The table below lists the mean nearest-neighbour distance and density of 11 crystals of space group Cmmm, which we calculate with MACE-MPA-0 in MACE 0.3.16. The mean atomic mass needs no calculation, since the formula fixes it.

```
crystal     mean atomic mass (u)  mean nearest-neighbour distance (Å)  density (g/cm³)
CaAl8InCo2                  40.7                                2.535            3.708
Zr2Sn3O10                   46.6                                2.102            5.976
ZrHf2SiO8                   50.4                                1.942            7.224
Ru3WO8                      51.3                                1.981            7.593
MnFe4Co3                    56.9                                2.464            8.147
GaFe5                       58.2                                2.488            7.939
TiTaN                       80.9                                2.090           10.343
GeSnSe4                     84.5                                2.628            5.331
Co3Ir                       92.3                                2.567           12.708
Pt2PbO3                    107.6                                2.135           11.158
Fe2Ni3Pt3                  109.1                                2.611           13.730
```

The table places Fe2Ni3Pt3 at one end of the density range, with 13.730 g/cm³, and CaAl8InCo2 at the other, with 3.708 g/cm³. Most crystals that have a higher mean atomic mass also show a higher density. The tendency does not hold for GeSnSe4 and Ru3WO8. With 84.5 u against 51.3 u, GeSnSe4 has the higher mean atomic mass, yet its density (5.331 g/cm³) is lower than that of Ru3WO8 (7.593 g/cm³). GeSnSe4 is less dense than Ru3WO8 even though its atoms are heavier. The reason is that they take up more room: 26.33 Å³ per atom against 11.21 Å³.